# Crystals with the spinel structure: mean nearest-neighbour distances

For 13 crystals with the spinel structure, I give the mean nearest-neighbour distances below. These are calculated values, obtained with PET-OMAD-S as implemented in UPET 0.3.1. The mean atomic mass is not a calculated result. It follows directly from the formula.

```
crystal	mean nearest-neighbour distance (Å)	mean atomic mass (u)
Lu2CdS4	2.554	84.4
MgIr2O4	2.042	67.5
ZnIn2S4	2.431	60.5
Y2CdS4	2.589	59.8
Al2HgS4	2.433	54.7
Ag2MoO4	1.968	53.7
ZnIn2O4	2.067	51.3
Al2CdS4	2.432	42.1
CaCo2S4	2.320	40.9
ZnGa2O4	1.978	38.4
MgGa2O4	1.982	32.5
Sc2ZnO4	2.040	31.3
Si2GeN4	1.871	26.4
```

On the whole, the mean nearest-neighbour distance follows the mean atomic mass: a higher mean atomic mass mostly comes with a larger mean nearest-neighbour distance. I note an exception in MgIr2O4 and Al2CdS4. The mean atomic mass is 67.5 u for MgIr2O4 and 42.1 u for Al2CdS4, and the mean nearest-neighbour distance is 2.042 Å and 2.432 Å, so the mean nearest-neighbour distance of MgIr2O4 is smaller. Ag2MoO4 compared with CaCo2S4 is a further case. Its mean atomic mass is higher (53.7 u vs. 40.9 u), and its mean nearest-neighbour distance is nevertheless smaller (1.968 Å vs. 2.320 Å). Of all entries, Y2CdS4 shows the largest mean nearest-neighbour distance, 2.589 Å. At the other end is Si2GeN4, with 1.871 Å.